Comparison of crystals that contain niobium by calculated volume per atom and formation energy

Calculations with PBE+D3(BJ) in GPAW were carried out for 12 crystals that contain niobium. The resulting volume per atom and formation energy are summarized in the table. The mean atomic mass listed in the table is obtained from the formula alone, not from the calculations.

| crystal | mean atomic mass (u) | volume per atom (Å³) | formation energy (eV/atom) |
|---|---|---|---|
| NbTe2 (C2/m) | 116 | 24.73 | −0.48 |
| NbSn2Se6 (C2/m) | 89 | 24.34 | −0.47 |
| NbBiSe2S2 (Pm) | 87 | 24.17 | −0.62 |
| HfNbPtSe6 (P3m1) | 104 | 21.96 | −0.81 |
| NbPt2Se6 (C2/m) | 106 | 21.17 | −0.40 |
| Nb4Se7S (P3m1) | 80 | 20.34 | −0.91 |
| TaNb3S8 (P2/m) | 60 | 18.92 | −1.15 |
| NbW3Se4S4 (P3m1) | 91 | 18.84 | −0.81 |
| NbReSeS3 (P3m1) | 76 | 18.40 | −0.72 |
| Nb2W2SeS7 (P3m1) | 71 | 18.28 | −1.01 |
| NbMoS4 (Pmmn) | 53 | 17.89 | −1.09 |
| TaNbW2S8 (P1) | 75 | 17.81 | −1.07 |

- Values of the volume per atom range from 17.81 Å³ for TaNbW2S8 to 24.73 Å³ for NbTe2.
- A broad positive relation between mean atomic mass and volume per atom is seen: the crystals with a higher mean atomic mass mostly show a larger volume per atom.
- An exception to this tendency is provided by NbPt2Se6 and NbSn2Se6: NbPt2Se6 has the higher mean atomic mass of the two (106 u against 89 u), yet its volume per atom (21.17 Å³) is smaller than that of NbSn2Se6 (24.34 Å³).

Whether all of these crystals can be made is not shown by calculations of this kind, and several exist only on paper.